## Table of surface energy and mean nearest-neighbour distance for films that contain calcium

For 8 films that contain calcium, the surface energy and mean nearest-neighbour distance were calculated with PET-OMAD-S, using UPET, and the results are collected in the table.

\begin{tabular}{lrrrr}
\hline
crystal & crystal structure & film & surface energy (J/m²) & mean nearest-neighbour distance (Å) \\
\hline
Ca2Si2As3Br3(010) & Cm & 4.1 Å & 0.3 & 2.44 \\
CaN2(100) & I4/mmm & 5.4 Å & 0.6 & 1.60 \\
Ca2SbCl(11-20) & P3m1 & 4.6 Å & 0.4 & 2.78 \\
CaGe2(11-20) & CdI2 type & 14.2 Å & 0.7 & 2.68 \\
SrCaTeS(11-20) & R3m & 8.8 Å & 0.7 & 2.84 \\
Ca2Ge2Te3Se3(010) & Cm & 7.2 Å & 0.3 & 2.65 \\
SrCaO4(100) & I422 & 12.1 Å & 1.0 & 1.81 \\
CaPd2Si2(100) & I4/mmm & 4.2 Å & 1.2 & 2.46 \\
\hline
\end{tabular}

CaGe2(11-20) and Ca2Ge2Te3Se3(010) sit almost level in mean nearest-neighbour distance (2.68 Å and 2.65 Å), while their surface energy values, 0.7 J/m² and 0.3 J/m², are well apart. In these data the surface energy does not follow the mean nearest-neighbour distance in any evident way.